The table below lists formation energy and density of states near the Fermi level for 8 crystals of space group P2_1/m, calculated with r2SCAN in GPAW.

```json
[
  {"crystal": "TiPdSi2", "formation energy (eV/atom)": -0.48, "DOS within 0.2 eV of the Fermi level (states/eV per atom)": 0.29},
  {"crystal": "WMo3", "formation energy (eV/atom)": 0.37, "DOS within 0.2 eV of the Fermi level (states/eV per atom)": 0.80},
  {"crystal": "HfNbSiGe", "formation energy (eV/atom)": -0.62, "DOS within 0.2 eV of the Fermi level (states/eV per atom)": 0.39},
  {"crystal": "Cu2Pt", "formation energy (eV/atom)": -0.13, "DOS within 0.2 eV of the Fermi level (states/eV per atom)": 0.39},
  {"crystal": "Ni2SiGe", "formation energy (eV/atom)": -0.37, "DOS within 0.2 eV of the Fermi level (states/eV per atom)": 0.26},
  {"crystal": "NbMoS3", "formation energy (eV/atom)": -1.09, "DOS within 0.2 eV of the Fermi level (states/eV per atom)": 0.33},
  {"crystal": "Nb2Se3", "formation energy (eV/atom)": -1.01, "DOS within 0.2 eV of the Fermi level (states/eV per atom)": 0.46},
  {"crystal": "CuAg2Sn", "formation energy (eV/atom)": 0.06, "DOS within 0.2 eV of the Fermi level (states/eV per atom)": 0.24}
]
```

- Values of formation energy range from -1.09 eV/atom for NbMoS3 to 0.37 eV/atom for WMo3.
- The data show no consistent pattern between density of states near the Fermi level and formation energy.
- Mean formation energy is -0.91 eV/atom for the 3 crystals that contain niobium and -0.11 eV/atom for the rest.